Using MACE-MPA-0 in MACE 0.3.16, I worked out the density and lattice parameter a for 7 crystals of the CsCl type, and these calculated values make up the table below.

| crystal | density (g/cm³) | a (Å) |
|---|---|---|
| KBr | 3.0 | 4.0504 |
| AgAu | 13.9 | 3.3134 |
| NaBr | 3.3 | 3.7230 |
| CsH | 3.9 | 3.8468 |
| RbBr | 3.7 | 4.1880 |
| TaAl | 10.1 | 3.2423 |
| NiHg | 13.7 | 3.1575 |

In most cases a larger lattice parameter a goes with a lower density. One exception concerns AgAu and TaAl. The lattice parameter a is larger for AgAu (3.3134 Å) than for TaAl (3.2423 Å), while the density of AgAu, at 13.9 g/cm³, is higher than that of TaAl, at 10.1 g/cm³. Going down the group in the series NaBr 3.7230 Å, KBr 4.0504 Å, RbBr 4.1880 Å, the lattice parameter a goes up at every step.